# Computed density and volume per atom of crystals that contain thorium

Below you find the density and volume per atom for 18 crystals that contain thorium. The numbers are calculated values. We used r2SCAN in VASP.

| crystal | structure | density (g/cm³) | volume per atom (Å³) |
|---|---|---|---|
| ThSi | P6_3/mmc | 6.383 | 33.84 |
| ThC12 | Fm-3m | 6.415 | 7.49 |
| Th2SiGeO8 | I-4m2 | 6.869 | 13.96 |
| ThSi2 | I4_1/amd | 7.772 | 20.52 |
| Th2SiGeTe2 | P4/nmm | 8.351 | 27.18 |
| Th2AsPTe2 | P-4m2 | 8.413 | 27.15 |
| Th2SbPTe2 | P-4m2 | 8.489 | 28.43 |
| ThSi | Pnma | 8.855 | 24.39 |
| ThCoSn4 | Cmcm | 9.047 | 23.43 |
| ThSb | rock salt | 9.065 | 32.40 |
| Th3Na | Cu3Au type | 9.342 | 31.96 |
| ThCu2H2 | P6/mmm | 9.763 | 12.28 |
| Th3Al2GaRh3 | Amm2 | 10.183 | 20.45 |
| ThPd2Ge2 | I4/mmm | 10.345 | 18.95 |
| Th3AlGa2Rh3 | Amm2 | 10.603 | 20.38 |
| ThPb | P4/mmm | 12.103 | 30.13 |
| ThTl3 | Cu3Au type | 12.664 | 27.71 |
| ThOs2Si2 | I4/mmm | 12.732 | 17.44 |

The highest density belongs to ThOs2Si2 (12.732 g/cm³). The lowest density belongs to ThSi (P6_3/mmc) (6.383 g/cm³). Knowing the density of a crystal in this table does not tell you much about its volume per atom.

To get the density, divide the mean atomic mass (in u) by the volume per atom (in Å³). Then multiply by 1.6605 for a result in g/cm³. ThSi (P6_3/mmc) and ThC12 have nearly the same density, 6.383 g/cm³ and 6.415 g/cm³. Their volume per atom differs clearly: 33.84 Å³ against 7.49 Å³.